Table of maximum atomic spin moment and gap between filled and empty levels for point defects in crystals that contain fluorine

Below are the maximum atomic spin moment and gap between filled and empty levels of 7 point defects in crystals that contain fluorine. The calculations used PBE+D3(BJ) as implemented in Quantum ESPRESSO 7.5.

```
crystal  crystal structure                                     defect  max. spin moment of an atom (μB)  gap between filled and empty levels (eV)
BaSnF4              P4/nmm                 Ga-doped, cell of 24 atoms                              0.14                                      0.83
SbAsF6                  Pm                 Ge-doped, cell of 32 atoms                              0.14                                      0.42
BiF5                  I4/m               Bi vacancy, cell of 23 atoms                              0.15                                      0.04
PbF4                I4/mmm  F vacancy (1-fold site), cell of 24 atoms                              0.19                                      0.00
AsPN2F4                 Cm                 Si-doped, cell of 24 atoms                              0.24                                      0.83
SbOF                  Pnma                  S-doped, cell of 24 atoms                              0.39                                      0.20
KNaGeF6              F-43m                                    16.7% O                              0.75                                      0.79
```

In this table the maximum atomic spin moment and the gap between filled and empty levels show no clear relation.